### Calculated lattice parameter a, density and band gap for crystals of space group Fm-3m that contain fluorine

The table lists lattice parameter a, density and band gap for 9 crystals of space group Fm-3m that contain fluorine, all calculated with PBEsol in SIESTA 5.4.2.

| crystal | a (Å) | density (g/cm³) | band gap (eV) |
|---|---|---|---|
| SiF3 | 7.782 | 2.40 | 3.91 |
| Cs2TlFeF6 | 9.145 | 5.56 | 0.68 |
| CsTlF3 | 9.464 | 6.18 | 1.65 |
| SnF3 | 8.762 | 3.47 | 2.54 |
| GeF3 | 8.128 | 3.21 | 3.33 |
| K2SiF6 | 7.949 | 2.91 | 7.60 |
| HfVF6 | 8.058 | 4.36 | 1.55 |
| PbF3 | 9.047 | 4.74 | 1.56 |
| Cs2TlNiF6 | 8.887 | 6.08 | 0.00 |

Where the density was higher, the lattice parameter a was mostly larger too. HfVF6 and SnF3 did not fit the tendency. HfVF6 had the higher density, 4.36 g/cm³ against 3.47 g/cm³, and still the smaller lattice parameter a, 8.058 Å against 8.762 Å. With one element moving down its group, as in SiF3 7.782 Å, GeF3 8.128 Å, SnF3 8.762 Å, PbF3 9.047 Å, the lattice parameter a rose every time. The lattice parameter a ranged from 7.782 Å for SiF3 to 9.464 Å for CsTlF3. A mean lattice parameter a of 9.165 Å was found for the 3 crystals that contain thallium, and of 8.288 Å for the others.